Crystals of space group Immm that contain gallium: calculated lattice parameter b and density

The following table gives calculated values for the lattice parameter b and density of 20 crystals of space group Immm that contain gallium. The calculations were carried out in UPET with PET-OMat-S.

```
crystal       b (Å)  density (g/cm³)
Ga4Te3S3      5.661             5.52
AlGa2N3       4.209             6.19
ScGa2N3       4.465             6.00
GaIn2S3       5.701             4.97
Sc3Ga2N5      4.506             5.26
CrGa4         5.817             6.03
GaSb          5.353             6.60
GaIn2Te2Se    6.166             6.30
Ga8Pb3        4.535             7.62
Ga4W          5.988             8.77
Sc6GaInN8     6.402             5.09
Ga2InN3       4.472             7.50
GaIn2As2P     5.613             6.15
Al6GaIn       5.894             3.95
Y3Ga8         4.255             6.10
Ga4Mo         5.959             7.07
Ca3Ga8        4.407             4.62
Sc2GaN3       4.521             5.06
Ga4InN5       4.399             7.34
Al2GaInTe3Se  6.004             5.62
```

In this table, lattice parameter b and density show no clear relation to each other. Compare Al6GaIn with Ga4Mo. With a lattice parameter b of 5.894 Å and 5.959 Å respectively, they are very close in this respect, whereas the density is 3.95 g/cm³ for Al6GaIn and 7.07 g/cm³ for Ga4Mo. The lattice parameter b ranges from 4.209 Å for AlGa2N3 to 6.402 Å for Sc6GaInN8.